# Computed maximum shift of a host atom and defect formation energy for hydrogen vacancies in crystals that contain hydrogen

Each of the 18 hydrogen vacancies in crystals that contain hydrogen in the table was calculated with PBEsol using VASP, and the columns give their maximum shift of a host atom and defect formation energy.

| crystal | crystal structure | defect | max. shift of a host atom (Å) | defect formation energy (eV) |
|---|---|---|---|---|
| Ba2H3NO6 | P-62m | H vacancy, cell of 23 atoms | 0.155 | 3.06 |
| NaHO | Pbcm | H vacancy, cell of 23 atoms | 0.209 | 2.94 |
| LiH2N | I-4 | H vacancy (site 2 of 2), cell of 31 atoms | 1.188 | 2.60 |
| NaHS | P2_1/m | H vacancy, cell of 35 atoms | 0.181 | 1.65 |
| LaH2 | fluorite | H vacancy, cell of 47 atoms | 0.049 | 1.46 |
| SrHBr | P4/nmm | H vacancy, cell of 23 atoms | 0.035 | 1.39 |
| RbMgH3 | cubic perovskite | H vacancy, cell of 39 atoms | 0.057 | 1.35 |
| MnH4Cl2O2 | C2/m | H vacancy, cell of 35 atoms | 0.376 | 1.31 |
| ZrTiH2 | Pmmm | H vacancy, cell of 31 atoms | 0.109 | 1.23 |
| TiH | rock salt | H vacancy, cell of 53 atoms | 0.034 | 0.86 |
| TiNbH4 | R-3m | H vacancy (4-fold site), cell of 23 atoms | 0.029 | 0.73 |
| AlSnHN2 | P-6m2 | H vacancy, cell of 29 atoms | 0.150 | 0.48 |
| K2PdH4 | I4/mmm | H vacancy (2-fold site), cell of 34 atoms | 0.155 | 0.40 |
| CeY2H9 | P-3m1 | H vacancy (next to 1 Ce, 10 H and 3 Y), cell of 35 atoms | 0.818 | 0.32 |
| MgNiH2 | P4/mmm | H vacancy, +1% biaxial strain in the (001) plane, cell of 31 atoms | 0.088 | 0.28 |
| AgH | wurtzite | H vacancy, cell of 35 atoms | 0.133 | 0.18 |
| InBiH6 | P4/mmm | H vacancy (next to 2 In), cell of 31 atoms | 0.236 | -0.27 |
| La2H5 | I4_1/amd | H vacancy (14-fold site), cell of 27 atoms | 0.066 | -0.34 |

The maximum shift of a host atom does not follow the defect formation energy in any recognisable way here. The mean defect formation energy is 2.44 eV for the 3 crystals that contain oxygen and 0.82 eV for all other crystals in the table.

The defect energies refer to atoms exchanged with the pure elements, and the defects themselves are neutral.